Calculated maximum atomic spin moment and volume per atom of crystals of space group R3 that contain oxygen

We used VASP with PBEsol to calculate the maximum atomic spin moment and volume per atom of 8 crystals of space group R3 that contain oxygen. The table shows the values.

```
crystal,max. spin moment of an atom (μB),volume per atom (Å³)
V2AlGaO6,1.81,9.5
Sc2AlFeO6,3.95,10.3
TiCu2SnO6,0.63,10.7
CrCuSn2O6,2.78,11.3
Fe2BiSbO6,3.55,11.6
FeRuBi2O6,3.60,12.1
LaFeBi2O6,3.92,14.7
BaSrLaRuO6,1.96,15.0
```

No clear relation between the maximum atomic spin moment and the volume per atom is apparent in these data. Sc2AlFeO6 and LaFeBi2O6 have nearly the same maximum atomic spin moment, 3.95 μB and 3.92 μB. Their volumes per atom differ clearly, 10.3 Å³ against 14.7 Å³. BaSrLaRuO6 has the largest volume per atom, at 15.0 Å³, and V2AlGaO6 the smallest, at 9.5 Å³.